## Calculated net spin moment per atom, density of states near the Fermi level and degree of spin polarisation near the Fermi level of crystals of space group Cmcm

Calculated values of net spin moment per atom, density of states near the Fermi level and degree of spin polarisation near the Fermi level are given below for 8 crystals of space group Cmcm. All calculations used r2SCAN and were run in the unnamed code. All structures were first relaxed at the PBEsol level. The calculations do not indicate which of these crystals can be made. Some have so far been described only on paper.

```
crystal    net moment per atom (μB)  DOS within 0.2 eV of the Fermi level (states/eV per atom)  degree of spin polarisation (%)
ThMnSe3                         1.0                                                       0.04                             6.52
CsCuBrCl2                       0.2                                                       0.59                            99.51
ThCrSe3                         0.8                                                       0.42                            69.05
YMn2GeC                         0.7                                                       0.41                            20.05
CoCu3                           0.4                                                       0.64                            54.90
SrFeTeO                         1.0                                                       0.33                             7.47
FeCo2                           2.1                                                       0.88                            72.43
SrMnTeO                         1.0                                                       0.26                            15.22
```

FeCo2 shows the highest density of states near the Fermi level in the table, at 0.88 states/eV per atom, whilst ThMnSe3 shows the lowest, at 0.04 states/eV per atom. There is a general tendency for the density of states near the Fermi level to be higher where the degree of spin polarisation near the Fermi level is higher. This does not hold for every pair. CsCuBrCl2 has the higher degree of spin polarisation near the Fermi level (99.51 % against 54.90 % for CoCu3), yet its density of states near the Fermi level is lower: 0.59 states/eV per atom against 0.64 states/eV per atom. The 3 crystals that contain manganese have a mean density of states near the Fermi level of 0.24 states/eV per atom, against 0.57 states/eV per atom for the remainder.